For 8 crystals of three elements we compute the minimum direct gaps with HSE06 in VASP. The table gives the values. We first relax all structures with PBE and then run the calculations on them. The column for the mean atomic mass follows from each formula and needs no calculation.

| crystal | minimum direct gap (eV) | mean atomic mass (u) |
|---|---|---|
| Al3AsP2 (I-4m2) | 2.6 | 36.30 |
| TiSi2O6 (C2/c) | 5.1 | 22.23 |
| SrZrO3 (I4/mcm) | 5.2 | 45.37 |
| SrBrF (P4/nmm) | 6.3 | 62.17 |
| ScAlN2 (Pna2_1) | 4.5 | 24.99 |
| MgCd3F8 (Immm) | 5.7 | 42.79 |
| Al2AsP (Cm) | 2.2 | 39.96 |
| MgHfO3 (R3c) | 6.9 | 50.16 |

MgHfO3 has the largest minimum direct gap in the table (6.9 eV), and Al2AsP has the smallest minimum direct gap (2.2 eV). The mean atomic mass and the minimum direct gap tend to move together: where the mean atomic mass is higher, the minimum direct gap is usually larger too. A comparison of Al2AsP and TiSi2O6 runs against this tendency. Al2AsP has the higher mean atomic mass of the two (39.96 u against 22.23 u), while its minimum direct gap (2.2 eV) is smaller than that of TiSi2O6 (5.1 eV).